This table contains 8 point defects in crystals that contain molybdenum. Their gap between filled and empty levels, outward shift of the neighbours and maximum shift of a host atom were computed in GPAW 26.7.0 with PBE+D3(BJ).

```json
[
  {"crystal": "WMo3S8", "crystal structure": "Pmm2", "defect": "W-on-Mo antisite (site 1 of 3), cell of 24 atoms", "gap between filled and empty levels (eV)": 0.77, "mean outward shift of neighbours (Å)": 0.00, "max. shift of a host atom (Å)": 0.005},
  {"crystal": "MoTeS", "crystal structure": "P3m1", "defect": "Mo vacancy (site 2 of 4), cell of 35 atoms", "gap between filled and empty levels (eV)": 0.00, "mean outward shift of neighbours (Å)": 0.17, "max. shift of a host atom (Å)": 0.279},
  {"crystal": "Mo2Se3S", "crystal structure": "P3m1", "defect": "Se vacancy (site 3 of 3), cell of 23 atoms", "gap between filled and empty levels (eV)": 0.00, "mean outward shift of neighbours (Å)": -0.03, "max. shift of a host atom (Å)": 0.044},
  {"crystal": "WMoSeS3", "crystal structure": "P3m1", "defect": "S vacancy (site 3 of 6), cell of 35 atoms", "gap between filled and empty levels (eV)": 0.11, "mean outward shift of neighbours (Å)": -0.03, "max. shift of a host atom (Å)": 0.031},
  {"crystal": "TaReMo2S8", "crystal structure": "Pmm2", "defect": "Ta-on-Mo antisite (site 2 of 2), cell of 24 atoms", "gap between filled and empty levels (eV)": 0.00, "mean outward shift of neighbours (Å)": 0.03, "max. shift of a host atom (Å)": 0.033},
  {"crystal": "WMoP2Cl2", "crystal structure": "P3m1", "defect": "Mo-on-W antisite, +2.25% biaxial strain in the (0001) plane, cell of 24 atoms", "gap between filled and empty levels (eV)": 0.37, "mean outward shift of neighbours (Å)": 0.00, "max. shift of a host atom (Å)": 0.015},
  {"crystal": "WMoSe2S2", "crystal structure": "P-6m2", "defect": "Mo-on-W antisite, cell of 24 atoms", "gap between filled and empty levels (eV)": 0.59, "mean outward shift of neighbours (Å)": 0.00, "max. shift of a host atom (Å)": 0.005},
  {"crystal": "W3MoSe8", "crystal structure": "Pmm2", "defect": "Se vacancy (site 3 of 4), cell of 23 atoms", "gap between filled and empty levels (eV)": 0.54, "mean outward shift of neighbours (Å)": -0.08, "max. shift of a host atom (Å)": 0.096}
]
```

- The 5 crystals that contain tungsten have a mean gap between filled and empty levels of 0.48 eV. For the others, the mean is 0.00 eV.
- Crystals with a larger maximum shift of a host atom tend to have a smaller gap between filled and empty levels.
- An exception is found in the Se vacancy in W3MoSe8 and the S vacancy in WMoSeS3: the maximum shift of a host atom of the Se vacancy in W3MoSe8 is larger (0.096 Å against 0.031 Å), yet its gap between filled and empty levels is larger (0.54 eV against 0.11 eV).